Using UPET 0.3.1 with PET-OMAD-S, the elastic constant C44, heat capacity at 300 K and shear modulus were computed for 16 crystals with the rock-salt structure. The table below summarises the results.

| crystal | C44 (GPa) | isobaric heat capacity at 300 K (J/(K·mol of atoms)) | shear modulus (GPa) |
|---|---|---|---|
| NaI | 6 | 26.16 | 8.7 |
| TiN | 132 | 18.46 | 166.3 |
| CsCl | 4 | 26.49 | 6.6 |
| NaCl | 12 | 25.16 | 15.3 |
| CaTe | 19 | 24.50 | 25.6 |
| AlN | 299 | 16.37 | 221.6 |
| BaS | 16 | 24.46 | 23.8 |
| InP | 25 | 24.48 | 37.9 |
| RbBr | 4 | 26.33 | 6.8 |
| SnTe | 9 | 25.23 | 21.7 |
| YS | 18 | 23.22 | 40.7 |
| AgBr | 6 | 26.00 | 9.4 |
| PbS | 12 | 25.34 | 25.2 |
| YBi | 20 | 24.86 | 33.0 |
| LuN | 148 | 21.93 | 141.8 |
| TlI | 2 | 26.52 | 6.1 |

On the whole, where the shear modulus was higher, the heat capacity at 300 K was lower. Compared with BaS, YBi had a higher shear modulus, 33.0 GPa against 23.8 GPa, and yet a higher heat capacity at 300 K, 24.86 J/(K·mol of atoms) against 24.46 J/(K·mol of atoms), contrary to the tendency. The highest heat capacity at 300 K in the table was that of TlI (26.52 J/(K·mol of atoms)), and the lowest was that of AlN (16.37 J/(K·mol of atoms)).